This memo covers 17 crystals of space group P4/mmm. Their density and shear modulus come from MACE-MPA-0 calculations run in MACE and are given in the table that follows.

```
crystal,density (g/cm³),shear modulus (GPa)
La2TlCdAg4,8.672,13.2
NiPdSn4,7.881,21.4
Eu2TeS,6.309,26.7
LaIn2Sn,7.344,28.2
YPbPS,6.008,34.4
Ca2CuAsO4,4.433,43.7
In2CoNi,9.338,47.2
BaZrSeO2,5.556,49.3
HfNbMo2N4,9.746,51.0
Zr2CuOs,10.221,52.4
TiAlCu2,6.129,55.7
LaMgNO,5.336,58.6
NbCo2Cu,8.770,60.5
Ba2ScBiO6,6.687,66.7
Sr2GaSbO6,5.961,86.0
TiRu2Ge,9.495,108.4
HfTaB2,12.024,139.0
```

The highest shear modulus in the table belongs to HfTaB2, and the lowest shear modulus belongs to La2TlCdAg4. In this table, shear modulus and density show no clear relation to each other.